Listed below are substitution energy, distance to the site's neighbours and maximum gap near the Fermi level of 9 chlorine-doped crystals. Every value was calculated with rev-vdW-DF2 using VASP.

```
crystal   crystal structure                                                                defect  substitution energy (eV)  mean distance to neighbours (Å)  max. gap near the Fermi level (eV)
MoTeSe                P-6m2                                            Cl-doped, cell of 24 atoms                       0.6                            2.544                                 0.4
WSeS                  P-6m2                                            Cl-doped, cell of 24 atoms                       1.6                            2.553                                 0.6
Ga2TeSe                 R3m  Cl-doped, −1.2% biaxial strain in the (0001) plane, cell of 28 atoms                       0.5                            2.619                                 0.5
HfS2              CdI2 type                                            Cl-doped, cell of 27 atoms                      −0.2                            2.673                                 1.0
HgSe                 P3_221                                            Cl-doped, cell of 24 atoms                      −0.2                            2.709                                 0.4
BiSI                   Pnma                                            Cl-doped, cell of 24 atoms                      −0.4                            2.911                                 1.6
Sb2Se3                 Pnma                                            Cl-doped, cell of 40 atoms                      −0.4                            2.924                                 0.7
Sb2S3                  R-3m                                            Cl-doped, cell of 35 atoms                      −0.2                            2.928                                 0.4
PbSb2Te4               R-3m                                            Cl-doped, cell of 28 atoms                      −0.3                            2.954                                 0.2
```

Cl-doped MoTeSe and Cl-doped WSeS have nearly the same distance to the site's neighbours, 2.544 Å and 2.553 Å, yet clearly different values of substitution energy: 0.6 eV and 1.6 eV. Crystals with a larger distance to the site's neighbours mostly have a lower substitution energy, though not without exceptions. Cl-doped Sb2S3 runs against this: its distance to the site's neighbours is larger than that of Cl-doped BiSI (2.928 Å against 2.911 Å), yet its substitution energy, −0.2 eV, is higher than the −0.4 eV of Cl-doped BiSI. A mean substitution energy of 0.4 eV belongs to the 5 crystals that contain selenium. For the remaining crystals it is −0.3 eV.

Here every defect is neutral, and atoms are taken from or added to the pure elements.